### Computed surface energy, band gap and ionisation energy of selected films that contain tin

This table gives surface energy, band gap and ionisation energy for 7 films that contain tin. None of these values are measured. They come from PBEsol calculations carried out in VASP.

| crystal | crystal structure | film | surface energy (J/m²) | band gap (eV) | ionisation energy (eV) |
|---|---|---|---|---|---|
| MgSn2Br6(10-10) | P-31m | 12.3 Å | 0.17 | 2.012 | 5.98 |
| Mg2ZnSnO4(110) | I4mm | 8.7 Å | 0.20 | 1.986 | 4.97 |
| GeSnTeSe(110) | P4mm | 11.8 Å | 0.22 | 0.564 | 4.37 |
| Ag2SnTe3(100) | Imm2 | 4.6 Å | 0.27 | 0.647 | 4.83 |
| Si3GeSn2C4(11-20) | R3m | 3.4 Å | 1.10 | 0.769 | 4.78 |
| SnSiO4(010) | P2_12_12 | 7.4 Å | 1.15 | 1.685 | 7.08 |
| Na2ZnSnO4(010) | C2/m | 4.7 Å | 1.37 | 0.195 | 4.15 |

The ionisation energy and the band gap tend to go together in this table: a higher ionisation energy usually comes with a larger band gap. The trend does not hold for Ag2SnTe3(100) and Si3GeSn2C4(11-20). The ionisation energy is 4.83 eV for Ag2SnTe3(100) and 4.78 eV for Si3GeSn2C4(11-20), while the band gap is 0.647 eV and 0.769 eV respectively, so the band gap of Ag2SnTe3(100) is smaller. MgSn2Br6(10-10) has the largest band gap in the table (2.012 eV), and Na2ZnSnO4(010) the smallest (0.195 eV).